Take 9 films with (11-20) faces. Their surface energy and mean nearest-neighbour distance were worked out with MEAM in LAMMPS, and that is what the table shows.

| crystal | crystal structure | film | surface energy (J/m²) | mean nearest-neighbour distance (Å) |
|---|---|---|---|---|
| Rh(11-20) | hcp | 5.5 Å | 2.89 | 2.660 |
| Si3C(11-20) | P3m1 | 10.1 Å | 2.20 | 2.033 |
| NiPt(11-20) | R-3m | 9.4 Å | 2.10 | 2.547 |
| CoPd(11-20) | R-3m | 7.9 Å | 2.04 | 2.560 |
| TiAl(11-20) | WC type | 8.6 Å | 1.79 | 2.757 |
| Si5C3(11-20) | R3m | 7.9 Å | 1.74 | 1.849 |
| NiCu(11-20) | R-3m | 8.8 Å | 1.65 | 2.458 |
| NiCu3(11-20) | R-3m | 5.0 Å | 1.51 | 2.439 |
| MgAl7(11-20) | R-3m | 4.3 Å | 0.76 | 2.753 |

Of all the crystals here, the mean nearest-neighbour distance is largest for TiAl(11-20) (2.757 Å) and smallest for Si5C3(11-20) (1.849 Å). In this table the surface energy and the mean nearest-neighbour distance don't show any clear relation to each other.